**Shear modulus and transverse speed of sound for crystals that contain gold**

Calculations with PET-OMAD-S in UPET supplied the shear modulus and transverse speed of sound shown here for 15 crystals that contain gold. Unlike the other columns, the mean atomic mass comes directly from the formula, not from calculation.

```
crystal	structure	shear modulus (GPa)	mean atomic mass (u)	transverse speed of sound (km/s)
In3Ag12Au	Pmmm	29.11	114.7	1.6
Cu3Au2Sn	C2	26.21	117.2	1.4
Sc3Cu2AuSi3	Amm2	74.93	60.4	3.4
LiAlAu2	Heusler	36.05	107.0	1.7
Cs2Au2Br3Cl3	Fmm2	6.53	100.6	1.1
Cu6AuPt	Fm-3m	57.11	96.7	2.1
HfAlAu2	Heusler	20.59	149.9	1.2
TiAu	P4/nmm	68.87	122.4	2.4
Sr3Ca3Au2Hg2	Amm2	13.54	117.8	1.4
In7Au4Sb	P-43m	13.01	142.8	1.1
YScGaAu	P-43m	27.65	100.1	1.8
KAuTe	P6_3/mmc	15.43	121.2	1.5
LuAu	CsCl type	34.33	186.0	1.5
Cu4Au3	Imm2	36.03	120.7	1.6
Ti2CuAu	P4mm	66.68	89.1	2.6
```

As a rule, though not always, the entries with a higher shear modulus also show a higher transverse speed of sound. Consider Cu4Au3 and YScGaAu. Although the shear modulus of Cu4Au3 is higher (36.03 GPa against 27.65 GPa), its transverse speed of sound is lower: 1.6 km/s against 1.8 km/s. Mean transverse speed of sound: 2.2 km/s for the 5 crystals that contain copper, 1.5 km/s for the others.